I ran HSE06 calculations in VASP for 10 crystals that contain selenium, and the table gives their minimum direct gap, effective electron mass and effective hole mass. I took the structures from an earlier relaxation with r2SCAN. The mean atomic mass in the table is not a result of the calculations. It follows from the formula of each crystal.

| crystal | minimum direct gap (eV) | electron mass (mₑ) | mean atomic mass (u) | hole mass (mₑ) |
|---|---|---|---|---|
| Ge8Te4SeS3 (R-3m) | 0.50 | 0.094 | 79 | 0.045 |
| Cu2SiSe3 (Cc) | 1.43 | 0.157 | 65 | 0.330 |
| Cd6SeS5 (P3m1) | 1.74 | 0.158 | 76 | 0.463 |
| Al2CuAsSe2 (I-4m2) | 1.85 | 0.207 | 58 | 0.390 |
| Al4Cu2AsPSe4 (C222) | 1.95 | 0.259 | 55 | 0.429 |
| Zn3Te2Se (Imm2) | 2.05 | 0.123 | 88 | 0.268 |
| ZnPbSe2 (Pmn2_1) | 2.27 | 0.452 | 108 | 0.669 |
| MgZn2SeS2 (P3m1) | 2.85 | 0.194 | 50 | 0.414 |
| Zn2BeSeS2 (P3m1) | 3.16 | 0.210 | 47 | 0.388 |
| SrCa2Se3 (P-3m1) | 3.91 | 0.378 | 67 | 0.416 |

At the top of the effective electron mass range is ZnPbSe2 with 0.452 mₑ, and at the bottom is Ge8Te4SeS3 with 0.094 mₑ. Where the effective electron mass is larger, the effective hole mass is mostly larger too. An exception to this is Zn2BeSeS2. Its effective electron mass (0.210 mₑ) is larger than that of Cd6SeS5 (0.158 mₑ), yet its effective hole mass (0.388 mₑ) is smaller than the 0.463 mₑ of Cd6SeS5.